This table collects calculated transverse speed of sound, elastic constant C44, longitudinal speed of sound and volume per atom for 8 crystals that contain indium. The calculations used PET-OMat-S+D3(BJ) and were carried out in UPET.

```
crystal            transverse speed of sound (km/s)  C44 (GPa)  longitudinal speed of sound (km/s)  volume per atom (Å³)
AlInBi2 (P-4m2)                                 1.6      23.43                               3.045                 35.31
In2Te5 (I4/m)                                   1.6      13.58                               2.728                 33.50
In2AsP (P3m1)                                   2.3      23.07                               4.276                 27.04
In6As5N (P31m)                                  2.1      20.98                               4.036                 25.92
Al3In3As5P (P3m1)                               2.6      27.04                               4.771                 25.05
Al2GaIn3P6 (P3m1)                               3.1      32.41                               5.574                 22.79
Ga3In2P5 (R3m)                                  2.9      33.60                               5.299                 22.30
Ga2InP3 (P6_3mc)                                3.0      33.66                               5.417                 21.95
```

The volume per atom ranges from 21.95 Å³ for Ga2InP3 to 35.31 Å³ for AlInBi2. The transverse speed of sound mostly decreases as the volume per atom increases, with some exceptions.

Compare In2AsP and In6As5N: the volume per atom is 27.04 Å³ for In2AsP and 25.92 Å³ for In6As5N, so In2AsP has the larger volume per atom. Its transverse speed of sound is nevertheless higher, at 2.3 km/s against 2.1 km/s. Splitting the table, the 5 crystals that contain phosphorus give a mean volume per atom of 23.83 Å³ and the others a mean of 31.58 Å³.